## Computed mean nearest-neighbour distance and Young's modulus of some crystals that contain chlorine

Using MACE 0.3.16, the mean nearest-neighbour distance and Young's modulus of 20 crystals that contain chlorine were calculated with MACE-MPA-0. The results are set out in the table below.

```
crystal               mean nearest-neighbour distance (Å)  Young's modulus (GPa)
CsRbCl2O6 (R3m)                                    1.8349                   16.9
In2PCl (Pmn2_1)                                    2.5666                   49.2
Y2PBr2Cl (P4/mmm)                                  2.7996                   65.5
KSr2AsCl2 (P-6m2)                                  3.1338                   28.7
LaY3Cl12 (P-6)                                     2.7979                   30.9
Cs2TiCl6 (Fm-3m)                                   2.6752                   10.7
Cs2SnCl6 (Fm-3m)                                   2.7714                   14.8
K3PCl6 (Fm-3m)                                     2.7526                   13.1
ZnNiPCl (I-4m2)                                    2.3640                   31.6
NaLi5MnCl8 (Immm)                                  2.5811                   41.9
CsPbBrCl2 (P4/mmm)                                 3.1378                   23.8
La3YCl12 (P-6)                                     2.9015                   44.3
Bi4PClO4 (C2/m)                                    2.3969                   57.3
Y2PCl3 (P4/mmm)                                    2.7093                   74.2
Ca2ZnCl2O2 (I4/mmm)                                2.3495                   75.6
Na2ClF (P4/mmm)                                    2.6641                   42.2
La10Sn6ICl (P-31m)                                 3.2654                   65.3
La3PrCl4O4 (I4mm)                                  2.6330                   79.4
Gd2Bi4IClO8 (I4/mmm)                               2.4445                   78.4
Li12IBr2Cl9 (C2/m)                                 2.5911                   43.5
```

The mean nearest-neighbour distance ranges from 1.8349 Å for CsRbCl2O6 to 3.2654 Å for La10Sn6ICl. Knowing the Young's modulus of a crystal in this table tells us little about its mean nearest-neighbour distance.